## The Young's modulus, maximum zone-centre phonon frequency without LO shift and minimum direct gap of crystals that contain oxygen

We have now completed r2SCAN+D3(BJ) calculations in the unnamed code for 18 crystals that contain oxygen, and the table below gives the resulting Young's modulus, maximum zone-centre phonon frequency without LO shift and minimum direct gap for each of them.

| crystal | structure | Young's modulus (GPa) | max. phonon at Γ, no LO shift (cm⁻¹) | minimum direct gap (eV) |
|---|---|---|---|---|
| MgZnH4O4 | C2/m | 103.41 | 3825.15 | 4.09 |
| PH13C16O2 | P-1 | 15.00 | 3236.22 | 1.34 |
| Au2C2SN2O | Pm | 13.48 | 2265.07 | 2.21 |
| TiCd2SiO6 | Fm-3m | 294.00 | 929.57 | 1.31 |
| TiSiO4 | Cmmm | 406.93 | 883.63 | 1.50 |
| HfGeO4 | Cmmm | 318.29 | 827.88 | 2.29 |
| TiO2 | rutile | 307.59 | 821.42 | 2.23 |
| Lu2Zr2O7 | Fd-3m | 249.07 | 794.14 | 2.87 |
| La2ReO5 | P4/n | 154.42 | 763.99 | 1.16 |
| LuInCu2O4 | P-3m1 | 105.30 | 745.85 | 1.39 |
| WMoO4 | Cm | 161.75 | 737.50 | 1.59 |
| Ba2TiSiO6 | Fm-3m | 321.34 | 724.22 | 2.65 |
| ZnGaIn3CdO8 | R3m | 150.89 | 663.00 | 1.85 |
| ScGaIn2O6 | R3 | 206.88 | 645.24 | 3.29 |
| YInO3 | R32 | 169.99 | 599.06 | 3.46 |
| YTlO3 | R32 | 119.39 | 563.55 | 1.78 |
| LuBiS2O | P4/nmm | 82.23 | 537.22 | 1.01 |
| SrZrTeO2 | P4/mmm | 129.96 | 331.40 | 2.32 |

Among these crystals, TiSiO4 has the highest Young's modulus, at 406.93 GPa, while Au2C2SN2O has the lowest, at 13.48 GPa. Knowing the Young's modulus of a crystal in this table tells us little about its minimum direct gap.